### Calculated minimum optical phonon frequency, maximum zone-centre phonon frequency without LO shift, mean nearest-neighbour distance and density for crystals of space group I-4m2

UPET was used with PET-MAD-S 1.6 to calculate minimum optical phonon frequency, maximum zone-centre phonon frequency without LO shift, mean nearest-neighbour distance and density. The calculations cover 13 crystals of space group I-4m2. The table below gives the results.

| crystal | min. optical phonon at Γ (cm⁻¹) | max. phonon at Γ, no LO shift (cm⁻¹) | mean nearest-neighbour distance (Å) | density (g/cm³) |
|---|---|---|---|---|
| ZrBN2Cl | 161 | 1695.86 | 1.80 | 3.97 |
| Al2InN3 | 165 | 752.94 | 1.95 | 4.87 |
| CaMgNCl | -213 | 604.77 | 2.27 | 2.77 |
| YInMoSnS8 | -71 | 503.53 | 2.36 | 3.69 |
| GaInGeS4 | -155 | 328.55 | 2.46 | 4.53 |
| Si2Sn | 72 | 441.57 | 2.49 | 3.92 |
| ZrTi2WGe4 | -83 | 313.25 | 2.57 | 7.77 |
| Ga3Sb2As | 64 | 243.94 | 2.57 | 5.45 |
| RbCd2AsS | 33 | 315.81 | 2.67 | 4.36 |
| GeAs2Te2S2 | -175 | 221.74 | 2.69 | 5.21 |
| GeSb2S4 | -196 | 227.51 | 2.70 | 4.54 |
| Mg2HgTe2Se | 30 | 288.54 | 2.71 | 5.09 |
| InCuAg2 | 95 | 168.85 | 2.85 | 9.72 |

Crystals with a higher density mostly have a lower maximum zone-centre phonon frequency without LO shift. The tendency does not hold for every pair. For Al2InN3, the density is higher than for Si2Sn (4.87 g/cm³ and 3.92 g/cm³), but the maximum zone-centre phonon frequency without LO shift is higher (752.94 cm⁻¹ and 441.57 cm⁻¹). Compare ZrBN2Cl with Si2Sn. Their density values, 3.97 g/cm³ and 3.92 g/cm³, are nearly the same. Their maximum zone-centre phonon frequency without LO shift values, 1695.86 cm⁻¹ and 441.57 cm⁻¹, are clearly different. The density ranges from 2.77 g/cm³ for CaMgNCl to 9.72 g/cm³ for InCuAg2.

In the phonon table, a negative frequency is the convention for an imaginary one. Any imaginary frequency indicates that this form of the structure is unstable.